Point defects in crystals that contain oxygen compared by distance to the site's neighbours, gap between filled and empty levels and change in volume per atom

For 6 point defects in crystals that contain oxygen, the table gives distance to the site's neighbours, gap between filled and empty levels and change in volume per atom. The values come from HISS calculations that I run in the unnamed code.

```
crystal  crystal structure                      defect  mean distance to neighbours (Å)  gap between filled and empty levels (eV)  change in volume (%)
Ta2O5                 C2/c                      25% Ir                             1.93                                      1.93                  -1.8
TiO2              I4_1/amd                    5.56% Pd                             1.95                                      4.18                   0.1
NbAlO4                C2/m                      25% Ga                             1.96                                      6.04                   1.4
Pb3O4                 Pbam  Sn-doped, cell of 28 atoms                             2.09                                      2.40                  -1.4
SrSnO3                Imma                     2.78% S                             2.34                                      4.10                   2.1
SrWO4               I4_1/a  Lu-doped, cell of 24 atoms                             2.38                                      1.83                  -6.4
```

Of all the crystals here, NbAlO4 with 25% Ga comes out with the largest gap between filled and empty levels (6.04 eV), while Lu-doped SrWO4 has the smallest (1.83 eV). Crystals with a larger gap between filled and empty levels mostly have a larger change in volume per atom as well, though not without exception. TiO2 with 5.56% Pd and SrSnO3 with 2.78% S go against this: TiO2 with 5.56% Pd has the larger gap between filled and empty levels (4.18 eV against 4.10 eV), yet its change in volume per atom is smaller, 0.1 % against 2.1 %.